# Calculated formation energy and volume per atom of crystals of two elements

Calculations with PET-OMAD-S in UPET 0.3.1 gave the formation energy and volume per atom of 8 crystals of two elements, which are listed in the table. The mean atomic mass column followed directly from each formula and was not calculated.

| crystal | formation energy (eV/atom) | mean atomic mass (u) | volume per atom (Å³) |
|---|---|---|---|
| InGe (CsCl type) | 0.189 | 93.72 | 21.764 |
| Si5Sn (I-4m2) | 0.083 | 43.19 | 22.106 |
| GeSn (P-6m2) | 0.033 | 95.67 | 28.527 |
| CuAu3 (P4/mmm) | -0.031 | 163.61 | 15.570 |
| Ag3Pd (P6_3/mmc) | -0.033 | 107.51 | 16.056 |
| InAu3 (Fm-3m) | -0.092 | 176.43 | 17.948 |
| CdS (rock salt) | -0.546 | 72.23 | 19.727 |
| HfN (wurtzite) | -1.529 | 96.25 | 14.348 |

The highest formation energy in the table belonged to InGe (0.189 eV/atom), the lowest to HfN (-1.529 eV/atom). Where the formation energy was higher, the volume per atom was usually larger too. CuAu3 (formation energy -0.031 eV/atom, volume per atom 15.570 Å³) and CdS (formation energy -0.546 eV/atom, volume per atom 19.727 Å³) did not fit: the crystal with the higher formation energy had the smaller volume per atom.